# Distance to the site's neighbours, maximum atomic spin moment and density of states near the Fermi level in point defects in crystals that contain ruthenium, computed values

The table lists distance to the site's neighbours, maximum atomic spin moment and density of states near the Fermi level for 9 point defects in crystals that contain ruthenium, all calculated at the PBEsol level with the unnamed code.

```
crystal,crystal structure,defect,mean distance to neighbours (Å),max. spin moment of an atom (μB),DOS within 0.4 eV of the Fermi level (states/eV per atom)
TiRu,CsCl type,12.5% Mn,2.634,3.238,0.5
AlRu,CsCl type,25% Gd,2.736,6.974,0.5
Co5Ir5Ru2,P3m1,6.67% Pt,2.628,1.745,1.2
FeRuBi2O6,R3,"Co-doped, cell of 40 atoms",1.979,3.311,0.6
Ru6WMo,P-6m2,"Fe-doped, cell of 24 atoms",2.670,1.487,1.0
Ni3Pt2Ru,C2/m,16.7% Cu,2.631,0.319,1.5
VRu,CsCl type,25% Mn,2.568,3.071,1.2
CoRu,P3m1,6.25% Fe,2.571,1.815,1.1
MnRu2Sb,Heusler,"Sc-doped, cell of 32 atoms",2.716,3.505,0.5
```

In general, the maximum atomic spin moment falls as the density of states near the Fermi level rises, with a few departures. Not every pair fits. VRu with 25% Mn has 1.2 states/eV per atom for the density of states near the Fermi level and Fe-doped Ru6WMo has 1.0 states/eV per atom, but the maximum atomic spin moment of VRu with 25% Mn (3.071 μB) is larger than that of Fe-doped Ru6WMo (1.487 μB).